Crystals that contain nitrogen: volume per atom and density

Set: 8 crystals that contain nitrogen. Quantities: volume per atom and density. Source: PBEsol+D4 calculations in GPAW. The mean atomic mass was not computed in these runs. It is set by the composition.

```
crystal    structure  volume per atom (Å³)  density (g/cm³)  mean atomic mass (u)
BN          wurtzite                   5.8             3.55                 12.41
BN       zinc blende                   5.8             3.56                 12.41
ZrTiN2        P4/mmm                  10.5             6.59                 41.78
GaN         wurtzite                  11.6             5.98                 41.87
HfN        NiAs type                  11.3            14.11                 96.25
Ta2CN         P4/mmm                  10.6            15.15                 96.98
TaN          WC type                  10.5            15.36                 97.48
Ta2N       CdI2 type                  13.1            15.87                125.30
```

A larger volume per atom usually goes with a higher mean atomic mass in this table. The trend fails for GaN against TaN. Volume per atom: 11.6 Å³ and 10.5 Å³. Mean atomic mass: 41.87 u and 97.48 u. The mean atomic mass of GaN is lower despite the larger volume per atom.